Listed below are 7 crystals that contain platinum together with their densities of states near the Fermi level, as calculated with PW91 in VASP 6.6.1. All structures were first relaxed with PBEsol and then used as they were. Only the mean atomic mass is not a calculated quantity here. It is determined by the chemical formula.

\begin{tabular}{lrrr}
\hline
crystal & structure & mean atomic mass (u) & DOS within 0.2 eV of the Fermi level (states/eV per atom) \\
\hline
CoPtSi2 & Pmc2\_1 & 77.5 & 0.23 \\
PdPtSi2 & P2\_1/m & 89.4 & 0.24 \\
PdPtSiGe & Pmn2\_1 & 100.6 & 0.26 \\
Cu2AgPt & P2 & 107.5 & 0.37 \\
PtW2Ge5 & P4/mmm & 115.7 & 0.76 \\
Zn3Pt3Sn2 & R3m & 127.3 & 0.30 \\
ZnPt3 & Cu3Au type & 162.7 & 0.90 \\
\hline
\end{tabular}

The density of states near the Fermi level is highest for ZnPt3 (0.90 states/eV per atom) and lowest for CoPtSi2 (0.23 states/eV per atom). There is a general tendency for the mean atomic mass to be higher where the density of states near the Fermi level is higher. The tendency breaks down for Cu2AgPt and Zn3Pt3Sn2: Cu2AgPt has the higher density of states near the Fermi level of the two (0.37 states/eV per atom against 0.30 states/eV per atom), yet its mean atomic mass (107.5 u) is lower than that of Zn3Pt3Sn2 (127.3 u). The 3 crystals that contain silicon have a mean density of states near the Fermi level of 0.24 states/eV per atom, the others one of 0.58 states/eV per atom.